### Calculated band gap, ionisation energy and electron affinity of films with (010) faces that contain oxygen

The table lists the band gap, ionisation energy and electron affinity of 14 films with (010) faces that contain oxygen, calculated with r2SCAN in VASP. The crystal structures were relaxed beforehand with PBE.

| crystal | crystal structure | film | band gap (eV) | ionisation energy (eV) | electron affinity (eV) |
|---|---|---|---|---|---|
| Zr2WO6(010) | – | 8 Å, W at the surface | 1.9 | 5.867 | 3.97 |
| NbAlO4(010) | Cmmm | 13.2 Å | 2.1 | 7.416 | 5.36 |
| Li2CuO2(010) | Immm | 7.4 Å | 0.7 | 3.849 | 3.12 |
| NaNO2(010) | Imm2 | 13.7 Å | 2.3 | 6.579 | 4.29 |
| TiO2(010) | Pnma | 7.5 Å | 3.6 | 8.071 | 4.42 |
| HfO2(010) | P2_1/c | 7.8 Å | 2.3 | 3.918 | 1.57 |
| TiVO4(010) | Cmmm | 6.6 Å | 0.4 | 5.748 | 5.36 |
| TeO2(010) | P2_12_12_1 | 10.2 Å | 3.3 | 6.033 | 2.77 |
| HfTiO4(010) | P2_1/c | 9.5 Å | 3.3 | 7.944 | 4.63 |
| Zr2HfO6(010) | – | 8 Å, Hf at the surface | 2.5 | 4.020 | 1.57 |
| TaNO(010) | P2_1/c | 10.1 Å | 0.9 | 3.261 | 2.35 |
| Al2O3(010) | Pnnm | 9.7 Å | 3.7 | 7.822 | 4.07 |
| MgHf2O5(010) | Cmcm | 10.4 Å | 4.1 | 7.465 | 3.35 |
| Ta2O5(010) | Pmmn | 13.1 Å | 1.4 | 5.890 | 4.51 |

The largest band gap in the table belongs to MgHf2O5(010) (4.1 eV), the smallest to TiVO4(010) (0.4 eV). Where the ionisation energy is higher, the band gap is mostly larger too. Ta2O5(010) goes against this: its ionisation energy is higher than that of HfO2(010) (5.890 eV against 3.918 eV), yet its band gap is smaller (1.4 eV against 2.3 eV). NbAlO4(010) and MgHf2O5(010) have nearly the same ionisation energy (7.416 eV and 7.465 eV) but clearly different band gap (2.1 eV and 4.1 eV).